The table below lists the change in volume per atom and distance to the site's neighbours of 17 cadmium-doped crystals, all of which I calculated with PBEsol in the unnamed plane-wave code.

```
crystal,crystal structure,defect,change in volume (%),mean distance to neighbours (Å)
LaFeBi2O6,R3,"Cd-doped, cell of 30 atoms",-4.163,2.438
BiVO4,I4_1/a,"Cd-doped, cell of 24 atoms",-3.039,2.416
AlGa3In2SbAs5,Cm,"Cd-doped, cell of 36 atoms",-0.887,2.656
Ge2BiSbTe5,Cm,"Cd-doped, cell of 36 atoms",-0.636,3.010
AgInTe2,I-42d,"Cd-doped, cell of 32 atoms",-0.566,2.798
LaAlO3,R-3c,"Cd-doped, cell of 40 atoms",-0.469,2.690
InAs,wurtzite,"Cd-doped, cell of 36 atoms",-0.265,2.617
Ge,P6_3/mmc,"Cd-doped, cell of 72 atoms",0.087,2.536
AlGa2In3N6,Cm,"Cd-doped, cell of 36 atoms",0.092,2.173
Ti4Bi2O11,C2/m,"Cd-doped, cell of 51 atoms",0.174,2.328
Y2O3,P-3m1,"Cd-doped, cell of 45 atoms",0.510,2.514
TiAl,P4/mmm,"Cd-doped, cell of 32 atoms",0.715,2.873
AgPd2Sn,P4/mmm,"Cd-doped, cell of 32 atoms",1.205,2.863
GaFeCo2,Heusler,"Cd-doped, cell of 32 atoms",1.380,2.529
Sc2GaInN4,R-3m,"Cd-doped, cell of 32 atoms",2.025,2.309
KLiSe,P4/nmm,"Cd-doped, cell of 48 atoms",2.139,2.806
Al6CoNiCu2,P3m1,"Cd-doped, cell of 30 atoms",2.488,2.697
```

- As far as this table shows, the distance to the site's neighbours does not follow the change in volume per atom in any obvious way.
- I split the table into the 4 crystals that contain gallium and the rest. The first group has a mean distance to the site's neighbours of 2.417 Å, the second one of 2.660 Å.
- I found the largest distance to the site's neighbours for Cd-doped Ge2BiSbTe5, at 3.010 Å, while the smallest belongs to Cd-doped AlGa2In3N6, at 2.173 Å.